### Gold-doped crystals and their calculated distance to the site's neighbours and substitution energy

The table gives the distance to the site's neighbours and substitution energy calculated for 7 gold-doped crystals. The calculations were performed with VASP at the PBEsol level.

```
crystal    crystal structure                      defect  mean distance to neighbours (Å)  substitution energy (eV)
HfNi5                  F-43m  Au-doped, cell of 24 atoms                            2.804                    −0.728
Ag                       fcc  Au-doped, cell of 27 atoms                            2.868                    −0.196
HgCdTe2                 P3m1  Au-doped, cell of 36 atoms                            2.700                     0.700
Al3NiPtRh               Amm2  Au-doped, cell of 24 atoms                            2.660                     0.725
Pd2Si           antifluorite  Au-doped, cell of 24 atoms                            2.504                     1.123
Ti5Pd3Si8                 Pm  Au-doped, cell of 32 atoms                            2.651                     1.570
ZnGaTlO4                 R3m  Au-doped, cell of 28 atoms                            2.160                     4.401
```

On the whole, crystals with a higher substitution energy are found to have a smaller distance to the site's neighbours. This tendency does not hold for Au-doped Ag and Au-doped HfNi5. Although Au-doped Ag has the higher substitution energy of the two (−0.196 eV against −0.728 eV), its distance to the site's neighbours, 2.868 Å, is larger than that of Au-doped HfNi5, 2.804 Å. The smallest distance to the site's neighbours is obtained for Au-doped ZnGaTlO4, with 2.160 Å, and the largest for Au-doped Ag, with 2.868 Å.

All defects are neutral, and their energies refer to atoms exchanged with the pure elements.